### Computed values of transverse speed of sound, elastic constant C11 and bulk modulus for crystals of space group I4/mmm

For each of 11 crystals of space group I4/mmm, we calculated the transverse speed of sound, elastic constant C11 and bulk modulus with PET-OMat-S, using UPET 0.3.1, and the results are collected in the table below.

\begin{tabular}{lrrr}
\hline
crystal & transverse speed of sound (km/s) & C11 (GPa) & bulk modulus (GPa) \\
\hline
Mn3Fe2 & 2.93 & 231 & 182.7 \\
LaMn4Ga8 & 2.59 & 148 & 74.9 \\
NiCu2Ag & 2.11 & 168 & 140.0 \\
Ta3Mo2 & 1.98 & 328 & 214.6 \\
AgW4 & 2.10 & 320 & 214.5 \\
AlCu3Pt4 & 2.04 & 267 & 189.4 \\
Li3AuCl4 & 1.60 & 55 & 31.7 \\
Zn2AlCo3 & 3.25 & 303 & 161.8 \\
TiW2 & 2.02 & 310 & 205.6 \\
Co3Pd2Pt2 & 2.35 & 334 & 191.9 \\
Ti2AlCu & 2.74 & 149 & 120.0 \\
\hline
\end{tabular}

At one end of the range is Co3Pd2Pt2, whose elastic constant C11 is highest in the table at 334 GPa, and at the other end is Li3AuCl4, whose elastic constant C11 is lowest, at 55 GPa. A higher bulk modulus and a higher elastic constant C11 tend to go together in these crystals, even if not every crystal fits the pattern. Not every pair follows this pattern. Compare AgW4 and Co3Pd2Pt2: AgW4 has the higher bulk modulus, 214.5 GPa to 191.9 GPa, and still its elastic constant C11, 320 GPa, is lower than the 334 GPa of Co3Pd2Pt2.